Calculated ionisation energy, minimum direct gap and electron affinity of films with (10-10) faces

Listed below are 9 films with (10-10) faces. For each, the ionisation energy, minimum direct gap and electron affinity were calculated with r2SCAN, using GPAW.

```
crystal         crystal structure             film  ionisation energy (eV)  minimum direct gap (eV)  electron affinity (eV)
ZnS(10-10)               wurtzite            9.8 Å                    6.22                     2.83                    3.39
AlAs(10-10)              wurtzite           10.4 Å                    5.60                     2.10                    3.68
CdS(10-10)               wurtzite            3.6 Å                    5.95                     2.36                    3.60
InAs(10-10)              wurtzite           14.9 Å                    5.08                     0.71                    4.37
AlP(10-10)               wurtzite            6.7 Å                    6.00                     2.60                    3.80
Sc2InN3(10-10)              P-3m1           11.1 Å                    3.72                     0.51                    3.28
SiGe(10-10)                P6_3mc  6.8 Å, H-capped                    4.71                     1.27                    3.46
HgSe(10-10)                P3_121           13.5 Å                    6.03                     1.40                    4.66
InSb(10-10)              wurtzite           11.9 Å                    4.76                     0.84                    3.92
```

The largest value of the minimum direct gap is 2.83 eV, for ZnS(10-10). The smallest is 0.51 eV, for Sc2InN3(10-10). The ionisation energy and the minimum direct gap tend to rise together. Where the ionisation energy is higher, the minimum direct gap is mostly larger too. Against the trend, the minimum direct gap of InAs(10-10) is smaller than that of SiGe(10-10), at 0.71 eV against 1.27 eV. This holds although the ionisation energy of InAs(10-10) is higher, at 5.08 eV against 4.71 eV. The 3 crystals that contain indium have a mean minimum direct gap of 0.69 eV. The other crystals have a mean of 2.09 eV.